The table lists the band gap, mean nearest-neighbour distance, elastic constant C33 and formation energy of 7 crystals of space group P6_3/mmc, calculated with PBE+D3(BJ) in VASP 6.6.1.

| crystal | band gap (eV) | mean nearest-neighbour distance (Å) | C33 (GPa) | formation energy (eV/atom) |
|---|---|---|---|---|
| InTe | 0.2 | 2.8245 | 35 | -0.26 |
| GaTe | 0.0 | 2.5602 | 37 | -0.30 |
| TaSe2 | 0.0 | 2.5952 | 61 | -0.80 |
| WS2 | 0.9 | 2.4074 | 68 | -0.95 |
| WSe2 | 0.9 | 2.5360 | 67 | -0.55 |
| MoS2 | 0.8 | 2.3986 | 65 | -1.01 |
| NbS2 | 0.0 | 2.4654 | 62 | -1.17 |

WS2 has the highest elastic constant C33 in the table, at 68 GPa, while InTe has the lowest, at 35 GPa. On the whole, the mean nearest-neighbour distance tends to be smaller where the elastic constant C33 is higher. TaSe2 does not follow this pattern: its elastic constant C33 is higher than that of GaTe (61 GPa against 37 GPa), yet its mean nearest-neighbour distance is larger (2.5952 Å against 2.5602 Å). Averaged over the 3 crystals that contain sulfur, the elastic constant C33 is 65 GPa, compared with 50 GPa for the others.